Table of mean nearest-neighbour distance and density for crystals of space group R3m that contain phosphorus

Using UPET 0.3.1 at the PET-OMAD-S level, the mean nearest-neighbour distance and density were obtained for 10 crystals of space group R3m that contain phosphorus. They are listed below. The mean atomic mass needs no calculation beyond the formula itself.

```
crystal      mean nearest-neighbour distance (Å)  mean atomic mass (u)  density (g/cm³)
GaBSbP                                      2.13                    58              5.1
ZnAlPS                                      2.32                    39              3.3
AlGa4As3P2                                  2.40                    59              4.5
AlGa3SbAsP2                                 2.40                    62              4.5
Al4SbAsP2                                   2.42                    46              3.3
Al8Sb3AsP4                                  2.43                    49              3.4
Al4InAs3P2                                  2.43                    51              3.7
Ga3In4As2P5                                 2.47                    70              4.8
GaSb3As3P                                   2.58                    86              4.6
In5Sb2P3                                    2.61                    91              5.2
```

The mean density is 3.8 g/cm³ over the 6 crystals that contain aluminium and 4.9 g/cm³ over the remainder. There is a general tendency for the density to increase with the mean atomic mass. Compare AlGa3SbAsP2 with GaBSbP: the mean atomic mass is 62 u and 58 u respectively, so AlGa3SbAsP2 has the higher mean atomic mass, yet its density is lower (4.5 g/cm³ against 5.1 g/cm³). AlGa3SbAsP2 has heavier atoms than GaBSbP, yet it is less dense. The reason is the volume per atom, which is 22.7 Å³ for AlGa3SbAsP2 and only 18.9 Å³ for GaBSbP.